## Table of Fermi velocity and density of states near the Fermi level: crystals of two elements

Calculations with RPBE in Elk 10.4.9 give the Fermi velocity and density of states near the Fermi level of the 15 crystals of two elements collected in the table. Before these calculations, the structures were relaxed with PBEsol. Unlike the other columns, the mean atomic mass was not calculated but taken from the formula.

| crystal | structure | mean Fermi velocity (×10⁵ m/s) | DOS within 0.2 eV of the Fermi level (states/eV per atom) | mean atomic mass (u) |
|---|---|---|---|---|
| ScB2 | P6/mmm | 6.0 | 0.302 | 22 |
| NbB2 | P6/mmm | 8.3 | 0.333 | 38 |
| TiS | NiAs type | 2.8 | 0.571 | 40 |
| NbN | rock salt | 8.6 | 0.476 | 53 |
| NiCu | R-3m | 3.5 | 0.859 | 61 |
| NbP | zinc blende | 3.1 | 1.025 | 62 |
| TaB2 | P6/mmm | 8.8 | 0.328 | 68 |
| TaCo3 | Cu3Au type | 2.6 | 0.902 | 89 |
| HfN | rock salt | 10.9 | 0.303 | 96 |
| WN | zinc blende | 4.8 | 0.922 | 99 |
| AlRe2 | I4/mmm | 4.9 | 0.449 | 133 |
| Hf2Cu | I4/mmm | 4.0 | 0.492 | 140 |
| ZnRe2 | I4/mmm | 5.2 | 0.377 | 146 |
| Ta2W | I4/mmm | 5.4 | 0.906 | 182 |
| Re2Pb | I4/mmm | 4.6 | 0.687 | 193 |

Of all the crystals listed, NbP has the highest density of states near the Fermi level (1.025 states/eV per atom) and ScB2 the lowest (0.302 states/eV per atom). There is a tendency for density of states near the Fermi level and Fermi velocity to run in opposite directions: a higher density of states near the Fermi level generally comes with a lower Fermi velocity. Compare WN with TiS. The density of states near the Fermi level of WN is 0.922 states/eV per atom, that of TiS 0.571 states/eV per atom, and yet the Fermi velocity of WN (4.8 ×10⁵ m/s) is higher than that of TiS (2.8 ×10⁵ m/s). If we separate the 3 crystals that contain boron from the rest, we find a mean density of states near the Fermi level of 0.321 states/eV per atom for them and of 0.664 states/eV per atom for the others. Compare ScB2 and HfN. Their density of states near the Fermi level is almost equal, at 0.302 states/eV per atom and 0.303 states/eV per atom, whereas the Fermi velocity is 6.0 ×10⁵ m/s for the one and 10.9 ×10⁵ m/s for the other.